Each row holds one of 8 crystals that contain germanium, with its mean nearest-neighbour distance and elastic constant C44 as calculated by PBEsol in CP2K.

| crystal | structure | mean nearest-neighbour distance (Å) | C44 (GPa) |
|---|---|---|---|
| PtGeTeSe | P4/mmm | 2.77 | 23 |
| Ge7Te6Se | R3 | 2.79 | 34 |
| SiGe | P3m1 | 2.40 | 41 |
| RuGe2 | I4/mcm | 2.58 | 73 |
| Si4Ge3C | P-43m | 2.16 | 75 |
| TiNiGe | half-Heusler | 2.43 | 99 |
| SrGeO3 | cubic perovskite | 2.09 | 141 |
| Ge3N4 | I-43d | 1.87 | 146 |

The table's largest mean nearest-neighbour distance belongs to Ge7Te6Se (2.79 Å), its smallest to Ge3N4 (1.87 Å). The mean nearest-neighbour distance and the elastic constant C44 tend to move in opposite directions: a larger mean nearest-neighbour distance usually comes with a lower elastic constant C44.

Compare Ge7Te6Se with PtGeTeSe: Ge7Te6Se has a larger mean nearest-neighbour distance (2.79 Å against 2.77 Å), and still its elastic constant C44 is higher (34 GPa against 23 GPa). With mean nearest-neighbour distances of 2.40 Å and 2.43 Å, SiGe and TiNiGe are almost alike in this respect. Their elastic constants C44, 41 GPa and 99 GPa, are not.